Density of states near the Fermi level, density, mean nearest-neighbour distance and Fermi velocity of crystals of space group P6/mmm

For 9 crystals of space group P6/mmm, the density of states near the Fermi level, density, mean nearest-neighbour distance and Fermi velocity were calculated with TPSS using VASP 6.6.1. The results are collected in the following table.

| crystal | DOS within 0.2 eV of the Fermi level (states/eV per atom) | density (g/cm³) | mean nearest-neighbour distance (Å) | mean Fermi velocity (×10⁵ m/s) |
|---|---|---|---|---|
| NbB2 | 0.341 | 6.8 | 2.014 | 8.2 |
| BaC2 | 0.265 | 7.2 | 2.140 | 7.8 |
| CaGa2 | 0.470 | 4.4 | 2.738 | 5.8 |
| BaSi2 | 0.579 | 4.3 | 2.739 | 5.7 |
| LaGa2 | 0.529 | 6.6 | 2.762 | 4.9 |
| SrGa2 | 0.450 | 4.9 | 2.818 | 5.4 |
| TlAs2 | 0.447 | 8.5 | 2.984 | 9.9 |
| BaSb2 | 0.564 | 5.8 | 3.257 | 4.9 |
| TlBi2 | 0.474 | 10.9 | 3.322 | 10.6 |

In general, the density is higher where the Fermi velocity is higher. The trend does not hold for all pairs. The Fermi velocity of CaGa2 is higher than that of LaGa2 (5.8 ×10⁵ m/s against 4.9 ×10⁵ m/s), but its density is lower (4.4 g/cm³ against 6.6 g/cm³).